# Calculated formation energy and volume per atom across crystals that contain platinum

We run UPET with PET-MAD-S 1.6 on 9 crystals that contain platinum and report their calculated formation energy and volume per atom in the table.

```
crystal       structure  formation energy (eV/atom)  volume per atom (Å³)
CuPt               P3m1                       −0.11                13.641
Na7Pt4Sb             R3                       −0.12                25.485
Pd2Pt4Ge3          Amm2                       −0.43                15.435
InPt3        Cu3Au type                       −0.44                16.186
PtSn          NiAs type                       −0.61                20.262
Li2GaPt           F-43m                       −0.70                13.578
KPt2Se3            R-3m                       −0.76                25.816
ZrPtSi     half-Heusler                       −1.12                18.985
Sc2Pt3Si2          Pbam                       −1.26                16.112
```

The formation energy ranges from −1.26 eV/atom for Sc2Pt3Si2 to −0.11 eV/atom for CuPt. We find no clear link between the formation energy and the volume per atom in this set.